### Mean nearest-neighbour distance, surface energy, electron affinity and band gap in films that contain arsenic

This table gives mean nearest-neighbour distance, surface energy, electron affinity and band gap for 13 films that contain arsenic, all values calculated with PBEsol in the unnamed plane-wave code.

```json
[
  {"crystal": "Sr2ZnAsP(110)", "crystal structure": "Cmc2_1", "film": "8.2 Å", "mean nearest-neighbour distance (Å)": 2.5717, "surface energy (J/m²)": 0.93, "electron affinity (eV)": 1.968, "band gap (eV)": 1.078},
  {"crystal": "BaMg2As2(11-20)", "crystal structure": "P-3m1", "film": "11.2 Å", "mean nearest-neighbour distance (Å)": 2.7628, "surface energy (J/m²)": 0.75, "electron affinity (eV)": 3.032, "band gap (eV)": 1.012},
  {"crystal": "AlAuAsBr(010)", "crystal structure": "Cc", "film": "13.7 Å", "mean nearest-neighbour distance (Å)": 2.4300, "surface energy (J/m²)": 0.31, "electron affinity (eV)": 3.523, "band gap (eV)": 1.776},
  {"crystal": "Si3As3N(0001)", "crystal structure": "P6_3/m", "film": "3.8 Å", "mean nearest-neighbour distance (Å)": 2.0612, "surface energy (J/m²)": 0.14, "electron affinity (eV)": 3.695, "band gap (eV)": 2.096},
  {"crystal": "AlAs(10-10)", "crystal structure": "wurtzite", "film": "6.9 Å", "mean nearest-neighbour distance (Å)": 2.4058, "surface energy (J/m²)": 0.70, "electron affinity (eV)": 3.901, "band gap (eV)": 1.528},
  {"crystal": "Ga5SbAs4(010)", "crystal structure": "Cm", "film": "8.1 Å", "mean nearest-neighbour distance (Å)": 2.4552, "surface energy (J/m²)": 0.62, "electron affinity (eV)": 4.030, "band gap (eV)": 0.834},
  {"crystal": "Al2GaInSbAs3(010)", "crystal structure": "Cm", "film": "8.3 Å", "mean nearest-neighbour distance (Å)": 2.4891, "surface energy (J/m²)": 0.63, "electron affinity (eV)": 4.108, "band gap (eV)": 0.940},
  {"crystal": "In2SbAs(110)", "crystal structure": "I-42d", "film": "13.4 Å", "mean nearest-neighbour distance (Å)": 2.6752, "surface energy (J/m²)": 0.49, "electron affinity (eV)": 4.169, "band gap (eV)": 0.525},
  {"crystal": "InAs(110)", "crystal structure": "zinc blende", "film": "10.8 Å", "mean nearest-neighbour distance (Å)": 2.6219, "surface energy (J/m²)": 0.55, "electron affinity (eV)": 4.231, "band gap (eV)": 0.635},
  {"crystal": "Ga2AsN(11-20)", "crystal structure": "P3m1", "film": "9.0 Å", "mean nearest-neighbour distance (Å)": 2.0936, "surface energy (J/m²)": 0.10, "electron affinity (eV)": 4.460, "band gap (eV)": 0.243},
  {"crystal": "In4As2PN(11-20)", "crystal structure": "R3m", "film": "10.2 Å", "mean nearest-neighbour distance (Å)": 2.4127, "surface energy (J/m²)": 0.39, "electron affinity (eV)": 4.604, "band gap (eV)": 0.398},
  {"crystal": "BeSnAs2(110)", "crystal structure": "I-42d", "film": "11.9 Å", "mean nearest-neighbour distance (Å)": 2.3250, "surface energy (J/m²)": 0.85, "electron affinity (eV)": 4.616, "band gap (eV)": 0.280},
  {"crystal": "In2AsN(11-20)", "crystal structure": "P3m1", "film": "5.8 Å", "mean nearest-neighbour distance (Å)": 2.2393, "surface energy (J/m²)": 0.48, "electron affinity (eV)": 4.632, "band gap (eV)": 0.352}
]
```

The largest band gap, 2.096 eV, belongs to Si3As3N(0001), the smallest, 0.243 eV, to Ga2AsN(11-20). The electron affinity broadly runs against the band gap: crystals whose band gap is larger mostly have a smaller electron affinity. Si3As3N(0001) departs from this: its band gap is larger than that of Sr2ZnAsP(110) (2.096 eV against 1.078 eV), yet its electron affinity is larger (3.695 eV against 1.968 eV). The 3 crystals that contain aluminium have a mean band gap of 1.415 eV, the others one of 0.745 eV.